# The minimum direct gaps of crystals of three elements from calculation

Listed in the table are the minimum direct gaps of 12 crystals of three elements, computed with MN12-SX using the VASP code. The structures themselves come from an earlier relaxation with r2SCAN, not from the method used for the properties. The mean atomic mass, by contrast, is not a result of the calculations. It can be found from the formula.

```json
[
  {"crystal": "AlPO4", "structure": "I-4", "minimum direct gap (eV)": 7.237, "mean atomic mass (u)": 20.33},
  {"crystal": "Zn2PN3", "structure": "Cmc2_1", "minimum direct gap (eV)": 4.801, "mean atomic mass (u)": 33.96},
  {"crystal": "AlAgO2", "structure": "R-3m", "minimum direct gap (eV)": 4.267, "mean atomic mass (u)": 41.71},
  {"crystal": "LaAgO2", "structure": "R-3m", "minimum direct gap (eV)": 4.022, "mean atomic mass (u)": 69.69},
  {"crystal": "AlPS4", "structure": "I-4", "minimum direct gap (eV)": 3.948, "mean atomic mass (u)": 31.03},
  {"crystal": "SrBi2O6", "structure": "P-31m", "minimum direct gap (eV)": 2.908, "mean atomic mass (u)": 66.84},
  {"crystal": "SrAl2C2", "structure": "P-3m1", "minimum direct gap (eV)": 2.005, "mean atomic mass (u)": 33.12},
  {"crystal": "AlGaTe2", "structure": "I4/mcm", "minimum direct gap (eV)": 1.381, "mean atomic mass (u)": 87.98},
  {"crystal": "AlGaS2", "structure": "I4/mcm", "minimum direct gap (eV)": 1.367, "mean atomic mass (u)": 40.21},
  {"crystal": "HfInAu", "structure": "half-Heusler", "minimum direct gap (eV)": 1.323, "mean atomic mass (u)": 163.43},
  {"crystal": "ZrInAu", "structure": "half-Heusler", "minimum direct gap (eV)": 1.099, "mean atomic mass (u)": 134.34},
  {"crystal": "SrBi2S6", "structure": "P-31m", "minimum direct gap (eV)": 0.815, "mean atomic mass (u)": 77.55}
]
```

At one end of the range is AlPO4, whose minimum direct gap is largest in the table at 7.237 eV, and at the other end is SrBi2S6, whose minimum direct gap is smallest, at 0.815 eV. A higher mean atomic mass and a smaller minimum direct gap tend to go together in these crystals, even if not every crystal fits the pattern.

One exception is worth pointing out: AlAgO2 has a higher mean atomic mass than SrAl2C2 (41.71 u against 33.12 u), but its minimum direct gap is larger, 4.267 eV compared with 2.005 eV. We see a further exception when LaAgO2 is compared with AlGaS2. Here LaAgO2 has the higher mean atomic mass, 69.69 u against 40.21 u for AlGaS2. Its minimum direct gap, however, is larger: 4.022 eV for LaAgO2 and 1.367 eV for AlGaS2. The 3 crystals that contain phosphorus have a mean minimum direct gap of 5.329 eV, while the rest average 2.132 eV.